# Calculated values of band gap, shear modulus, Poisson's ratio and transverse speed of sound for crystals of space group Imm2

The following table contains calculated band gap, shear modulus, Poisson's ratio and transverse speed of sound for 10 crystals of space group Imm2. The calculations were done with PBEsol in the unnamed code.

```
crystal       band gap (eV)  shear modulus (GPa)  Poisson's ratio  transverse speed of sound (km/s)
Mg2Zn2CdO5              0.9                   34            0.374                               2.7
TiWO4                   0.0                   32            0.335                               2.5
AlInBSb3                0.0                   28            0.295                               2.3
MgZnAl2Ga2O8            3.5                   89            0.295                               4.3
Al5AsP3N                1.2                   48            0.283                               4.1
AlGa2AsP2               1.4                   47            0.253                               3.4
YSc2In2N5               1.2                  112            0.250                               4.2
TaMoN2                  0.0                  224            0.247                               4.3
Ga5AsP4                 1.3                   51            0.241                               3.4
VMoN2                   0.0                  245            0.230                               5.6
```

The lowest Poisson's ratio in this set is that of VMoN2 (0.230), and the highest is that of Mg2Zn2CdO5 (0.374). Crystals with a higher shear modulus tend to have a lower Poisson's ratio, although the trend is not without exceptions. This does not hold for MgZnAl2Ga2O8 and AlGa2AsP2. Although the shear modulus of MgZnAl2Ga2O8 is higher (89 GPa compared with 47 GPa), its Poisson's ratio of 0.295 is higher than the 0.253 of AlGa2AsP2. Separating the 3 crystals that contain oxygen from the rest gives mean Poisson's ratios of 0.335 and 0.257, respectively.